# Computed band gap and electron affinity for films that contain tellurium

For each of 12 films that contain tellurium, the table shows the band gap and electron affinity. These are calculated values (PBE, GPAW 26.7.0).

```json
[
  {"crystal": "InTe(101)", "crystal structure": "I4/mcm", "film": "5.5 Å", "band gap (eV)": 0.37, "electron affinity (eV)": 4.26},
  {"crystal": "LaCuTeO(100)", "crystal structure": "P4/nmm", "film": "8.4 Å", "band gap (eV)": 1.19, "electron affinity (eV)": 1.97},
  {"crystal": "BaTe(110)", "crystal structure": "rock salt", "film": "22.6 Å", "band gap (eV)": 1.31, "electron affinity (eV)": 2.66},
  {"crystal": "YTeF(100)", "crystal structure": "P4/nmm", "film": "8.1 Å", "band gap (eV)": 1.36, "electron affinity (eV)": 3.58},
  {"crystal": "SrTe(001)", "crystal structure": "–", "film": "13 Å, Sr at the surface", "band gap (eV)": 1.92, "electron affinity (eV)": 2.64},
  {"crystal": "Tl6TeO6(0001)", "crystal structure": "R-3", "film": "3.7 Å", "band gap (eV)": 3.29, "electron affinity (eV)": 2.00},
  {"crystal": "MgCdTe2(11-20)", "crystal structure": "R3m", "film": "11.6 Å", "band gap (eV)": 1.74, "electron affinity (eV)": 3.79},
  {"crystal": "Ga2SiTe(11-20)", "crystal structure": "P3m1", "film": "6.2 Å", "band gap (eV)": 0.56, "electron affinity (eV)": 4.43},
  {"crystal": "SrTe2(001)", "crystal structure": "Pa-3", "film": "15.9 Å", "band gap (eV)": 1.53, "electron affinity (eV)": 3.49},
  {"crystal": "HfReTe2S2(110)", "crystal structure": "Imm2", "film": "10.5 Å", "band gap (eV)": 0.18, "electron affinity (eV)": 4.42},
  {"crystal": "Cd3TeSeS(010)", "crystal structure": "Imm2", "film": "4.4 Å", "band gap (eV)": 1.63, "electron affinity (eV)": 3.77},
  {"crystal": "Ge4SnTe4S(010)", "crystal structure": "Cm", "film": "6.3 Å", "band gap (eV)": 0.67, "electron affinity (eV)": 4.24}
]
```

On the whole, the band gap drops as the electron affinity rises, though not in every case. MgCdTe2(11-20) and LaCuTeO(100) run the other way. The electron affinity of MgCdTe2(11-20), at 3.79 eV, is larger than the 1.97 eV of LaCuTeO(100), yet the band gap of MgCdTe2(11-20) is larger, at 1.74 eV against 1.19 eV. LaCuTeO(100) and Tl6TeO6(0001) are almost level in electron affinity, at 1.97 eV and 2.00 eV. In band gap they are well apart, at 1.19 eV and 3.29 eV.